# Values of minimum direct gap and volume per atom calculated for crystals that contain germanium

Listed below are the minimum direct gap and volume per atom of 12 crystals that contain germanium, as calculated with r2SCAN using the unnamed plane-wave code.

\begin{tabular}{lrrr}
\hline
crystal & structure & minimum direct gap (eV) & volume per atom (Å³) \\
\hline
Si3GeO8 & C2 & 5.617 & 14.33 \\
Hf3GeO8 & P-43m & 4.927 & 10.65 \\
TiSiGeSnO8 & Imm2 & 2.421 & 9.87 \\
GePb3O4 & I4mm & 2.372 & 19.18 \\
MoGeH2O6 & R-3 & 2.058 & 7.97 \\
TiNiGe & half-Heusler & 1.651 & 14.78 \\
Si7Ge & R3m & 1.639 & 20.44 \\
SiGe7 & Pmm2 & 0.762 & 22.44 \\
SrGeS3 & R32 & 0.586 & 23.86 \\
CsGeI3 & cubic perovskite & 0.576 & 41.70 \\
SiGe5P8 & Cc & 0.555 & 21.65 \\
SiGe3 & P2/m & 0.310 & 22.04 \\
\hline
\end{tabular}

Of the crystals listed, Si3GeO8 has the largest minimum direct gap (5.617 eV) and SiGe3 the smallest minimum direct gap (0.310 eV). The minimum direct gaps and volumes per atom in the table are broadly anticorrelated: crystals with a larger minimum direct gap mostly show a smaller volume per atom. An exception to this trend is Si3GeO8: its minimum direct gap is larger than that of MoGeH2O6 (5.617 eV vs 2.058 eV), yet its volume per atom is larger (14.33 Å³ vs 7.97 Å³). The minimum direct gap of SrGeS3 is 0.586 eV, close to the 0.576 eV of CsGeI3, whereas the volume per atom is 23.86 Å³ for SrGeS3 and 41.70 Å³ for CsGeI3. Among the crystals in the table, 5 contain oxygen. Their mean minimum direct gap is 3.479 eV, while that of the others is 0.868 eV.